## Density and volume per atom of crystals with the bcc structure

The table below holds 8 crystals with the bcc structure. Its columns give the density and volume per atom. The values come from calculations with BLYP in the unnamed code.

| crystal | density (g/cm³) | volume per atom (Å³) |
|---|---|---|
| Be | 1.91 | 7.83 |
| La | 5.67 | 40.70 |
| Cr | 7.23 | 11.94 |
| Yb | 7.90 | 36.35 |
| Nb | 8.17 | 18.89 |
| Cu | 8.27 | 12.76 |
| Lu | 9.61 | 30.23 |
| Au | 16.73 | 19.55 |

La has the largest volume per atom here, 40.70 Å³. Be has the smallest, 7.83 Å³. There is no clear tendency linking the volume per atom to the density here. Recall the basic relation. Density is mass per atom over volume per atom. For u and Å³, the factor 1.6605 yields g/cm³.